# Electron affinity and minimum direct gap across sheets that contain selenium

For 7 sheets that contain selenium, the table gives the electron affinity and minimum direct gap as calculated with vdW-DF in SIESTA 5.4.2. Relaxation of the structures was done earlier with PBE+D3(BJ), not with the method used here.

```
crystal                      form  electron affinity (eV)  minimum direct gap (eV)
GaSe                 single layer                    3.77                    2.278
W2Se3S               single layer                    3.79                    1.734
WMoSe2S2             single layer                    4.04                    1.697
MoSeS                single layer                    4.20                    1.609
MoSe2     turned 180°, Se over Mo                    4.09                    1.518
Bi2Se3               single layer                    4.94                    1.491
Mo2Se3S                  2 layers                    4.32                    1.419
```

In most cases, a crystal with a larger electron affinity has a smaller minimum direct gap. MoSeS and MoSe2 are an exception. With 4.20 eV against 4.09 eV, MoSeS has the larger electron affinity, yet its minimum direct gap of 1.609 eV is larger than the 1.518 eV of MoSe2.